We calculated the minimum optical phonon frequency, mean nearest-neighbour distance, maximum zone-centre phonon frequency without LO shift and density of 6 crystals of space group F-43m that contain germanium with PET-OMat-S, using UPET 0.3.1. The results are listed below.

```
crystal   min. optical phonon at Γ (cm⁻¹)  mean nearest-neighbour distance (Å)  max. phonon at Γ, no LO shift (cm⁻¹)  density (g/cm³)
ZnAg2Ge                             58.81                                2.839                                 120.9             8.34
MnNiGeSn                            64.39                                2.779                                 155.0             7.66
Mg2AuGe                             56.11                                2.909                                 242.0             6.97
Mg2AgGe                             65.96                                2.936                                 232.8             4.88
Mg2CuGe                             47.24                                2.826                                 266.1             4.41
Cr4GeS8                            140.17                                2.241                                 485.1             4.21
```

Crystals with a higher maximum zone-centre phonon frequency without LO shift mostly have a lower density. The tendency does not hold for Mg2AuGe and Mg2AgGe. Although Mg2AuGe has a higher maximum zone-centre phonon frequency without LO shift (242.0 cm⁻¹ against 232.8 cm⁻¹), its density of 6.97 g/cm³ is higher than the 4.88 g/cm³ of Mg2AgGe. In the series Mg2CuGe 4.41 g/cm³, Mg2AgGe 4.88 g/cm³, Mg2AuGe 6.97 g/cm³, one element moves down its group and the density rises at each step. The density ranges from 4.21 g/cm³ for Cr4GeS8 to 8.34 g/cm³ for ZnAg2Ge.